This file holds density of states near the Fermi level and degree of spin polarisation near the Fermi level for 9 crystals that contain iron. The values come from AM05 calculations run in VASP 6.6.1. Structure relaxation was done with PBEsol prior to the calculations listed here. The mean atomic mass is not a calculated result. It follows from the formula.

```json
[
  {"crystal": "GaFe3 (Cu3Au type)", "mean atomic mass (u)": 59.31, "DOS within 0.2 eV of the Fermi level (states/eV per atom)": 0.48, "degree of spin polarisation (%)": 29.58},
  {"crystal": "FeNiB2 (Amm2)", "mean atomic mass (u)": 34.04, "DOS within 0.2 eV of the Fermi level (states/eV per atom)": 0.49, "degree of spin polarisation (%)": 1.84},
  {"crystal": "FeBO3 (R-3c)", "mean atomic mass (u)": 22.93, "DOS within 0.2 eV of the Fermi level (states/eV per atom)": 0.64, "degree of spin polarisation (%)": 27.72},
  {"crystal": "Fe3Mo3Sn2 (Amm2)", "mean atomic mass (u)": 86.60, "DOS within 0.2 eV of the Fermi level (states/eV per atom)": 0.66, "degree of spin polarisation (%)": 2.02},
  {"crystal": "Fe2CoNi2 (I4mm)", "mean atomic mass (u)": 57.60, "DOS within 0.2 eV of the Fermi level (states/eV per atom)": 0.97, "degree of spin polarisation (%)": 51.69},
  {"crystal": "Fe2Pb (P6_3/mmc)", "mean atomic mass (u)": 106.30, "DOS within 0.2 eV of the Fermi level (states/eV per atom)": 1.00, "degree of spin polarisation (%)": 64.85},
  {"crystal": "Fe3Ni4Pt (R-3m)", "mean atomic mass (u)": 74.67, "DOS within 0.2 eV of the Fermi level (states/eV per atom)": 1.05, "degree of spin polarisation (%)": 66.88},
  {"crystal": "Fe2CoNi2 (R3m)", "mean atomic mass (u)": 57.60, "DOS within 0.2 eV of the Fermi level (states/eV per atom)": 1.13, "degree of spin polarisation (%)": 60.57},
  {"crystal": "Mn2FePt (F-43m)", "mean atomic mass (u)": 90.20, "DOS within 0.2 eV of the Fermi level (states/eV per atom)": 1.24, "degree of spin polarisation (%)": 37.89}
]
```

Among these crystals, the degree of spin polarisation near the Fermi level of Fe3Ni4Pt is highest, at 66.88 %. The degree of spin polarisation near the Fermi level of FeNiB2 is lowest, at 1.84 %. Sorting by density of states near the Fermi level roughly sorts by degree of spin polarisation near the Fermi level too. Crystals with a higher density of states near the Fermi level mostly have a higher degree of spin polarisation near the Fermi level. One exception is Mn2FePt. It has a higher density of states near the Fermi level than Fe2Pb (1.24 states/eV per atom against 1.00 states/eV per atom), but its degree of spin polarisation near the Fermi level is lower (37.89 % against 64.85 %).